The elastic constant C12, elastic constant C13 and elastic constant C11 shown for these 19 crystals that contain sulfur are calculated values, obtained with PET-OMAD-S in UPET 0.3.1. No calculation is behind the mean atomic mass. The formula of each crystal determines it.

| crystal | structure | C12 (GPa) | C13 (GPa) | C11 (GPa) | mean atomic mass (u) |
|---|---|---|---|---|---|
| AuBS2 | I-42d | 260 | 87.80 | 20.5 | 67.97 |
| ScS | NiAs type | 49 | 85.46 | 142.7 | 38.51 |
| Ge6SeS5 | P-3m1 | 37 | 56.04 | 117.0 | 56.25 |
| Zn2SeS | P4/mmm | 59 | 55.85 | 141.9 | 60.45 |
| Zn3Be2Hg3S8 | P3m1 | 49 | 47.84 | 94.5 | 67.03 |
| MgCdSeS | R3m | 44 | 47.52 | 119.2 | 61.94 |
| GaInS3 | R3c | 69 | 46.89 | 137.5 | 56.14 |
| Mg5Se2S3 | I-4m2 | 32 | 45.92 | 77.0 | 37.56 |
| Sn2Pb5Se2S5 | R3m | 29 | 44.79 | 85.4 | 113.69 |
| CdHg4S5 | R3m | 54 | 44.78 | 79.3 | 107.51 |
| Cd4TeSe2S | P-42m | 44 | 44.38 | 61.8 | 95.91 |
| InCdAsS | R3m | 41 | 35.56 | 91.3 | 83.55 |
| CdHgTeS | P3m1 | 43 | 35.30 | 62.4 | 118.16 |
| CsInS2 | R-3m | 36 | 28.24 | 71.2 | 77.96 |
| LiPt2S3 | R-3m | 39 | 26.77 | 102.1 | 82.21 |
| CaCrS4 | I4_1/amd | 11 | 22.95 | 60.8 | 36.72 |
| AlCdSbS4 | I-4 | 33 | 21.26 | 42.9 | 55.63 |
| TiSnS4 | I-4 | 2 | 14.11 | 21.5 | 49.14 |
| SO2 | P4_32_12 | 3 | 2.19 | 6.7 | 21.35 |

Crystals with a higher elastic constant C13 tend to have a higher elastic constant C12 as well. The rule does not hold for every pair. Ge6SeS5 has a higher elastic constant C13 than CdHg4S5 (56.04 GPa against 44.78 GPa), yet a lower elastic constant C12 (37 GPa against 54 GPa). TiSnS4 has the lowest elastic constant C12 in the set, 2 GPa, while that of AuBS2 is the highest, at 260 GPa.